The table lists 11 crystals of space group P4mm with their shear modulus, minimum optical phonon frequency and elastic constant C13. All values were calculated with SevenNet-l3i5 in SevenNet 0.13.0.

<table>
<tr><th>crystal</th><th>shear modulus (GPa)</th><th>min. optical phonon at Γ (cm⁻¹)</th><th>C13 (GPa)</th></tr>
<tr><td>AlCuIrRu</td><td>64</td><td>128.7</td><td>203.6</td></tr>
<tr><td>Mn3CoNiPt</td><td>54</td><td>94.3</td><td>108.7</td></tr>
<tr><td>TiAlPtRu</td><td>52</td><td>86.7</td><td>216.8</td></tr>
<tr><td>Ti2Ga2GeSn</td><td>29</td><td>76.4</td><td>68.0</td></tr>
<tr><td>Mg2ZnGeO4</td><td>20</td><td>61.7</td><td>8.6</td></tr>
<tr><td>CrFeCu2Sb2</td><td>22</td><td>61.6</td><td>79.3</td></tr>
<tr><td>Al3CoNiPt</td><td>38</td><td>60.7</td><td>172.2</td></tr>
<tr><td>TiPbTeO2</td><td>22</td><td>53.0</td><td>46.9</td></tr>
<tr><td>LaYCu2Sb4</td><td>24</td><td>36.7</td><td>50.3</td></tr>
<tr><td>TaNb2Ru2W</td><td>29</td><td>28.4</td><td>182.9</td></tr>
<tr><td>Cu8Sb3As</td><td>16</td><td>25.4</td><td>79.5</td></tr>
</table>

The minimum optical phonon frequency ranges from 25.4 cm⁻¹ for Cu8Sb3As to 128.7 cm⁻¹ for AlCuIrRu. A higher minimum optical phonon frequency tends to go with a higher shear modulus. The rule does not hold for every pair. Against the trend, the shear modulus of Mg2ZnGeO4 is lower than that of TaNb2Ru2W, at 20 GPa against 29 GPa. This holds although the minimum optical phonon frequency of Mg2ZnGeO4 is higher, at 61.7 cm⁻¹ against 28.4 cm⁻¹. A mean minimum optical phonon frequency of 92.0 cm⁻¹ holds for the 3 crystals that contain aluminium. The remaining crystals give a mean of 54.7 cm⁻¹.